## A survey of maximum gap near the Fermi level and maximum atomic spin moment in point defects in crystals that contain calcium

The table below lists the calculated maximum gap near the Fermi level and maximum atomic spin moment of 6 point defects in crystals that contain calcium, obtained with HSEsol in VASP. The crystal structures had been relaxed beforehand with r2SCAN.

| crystal | crystal structure | defect | max. gap near the Fermi level (eV) | max. spin moment of an atom (μB) |
|---|---|---|---|---|
| CaCrF4 | I4/mcm | F vacancy, cell of 23 atoms | 1.947 | 4.08 |
| Ca2NbBiO6 | Amm2 | W-doped, cell of 40 atoms | 2.034 | 0.69 |
| SrCaTi2O6 | I-42m | Ti vacancy, cell of 39 atoms | 1.799 | 0.44 |
| CaSO4 | Cmcm | Ca vacancy, cell of 47 atoms | 7.410 | 0.26 |
| CaMg3H8 | Immm | H vacancy (next to 1 Ca, 1 H and 2 Mg), cell of 23 atoms | 2.322 | 0.14 |
| Ca3GeO | Pm-3m | Cl-doped, cell of 40 atoms | 0.231 | 0.01 |

Within this table, the maximum atomic spin moment and the maximum gap near the Fermi level show no clear relation to each other.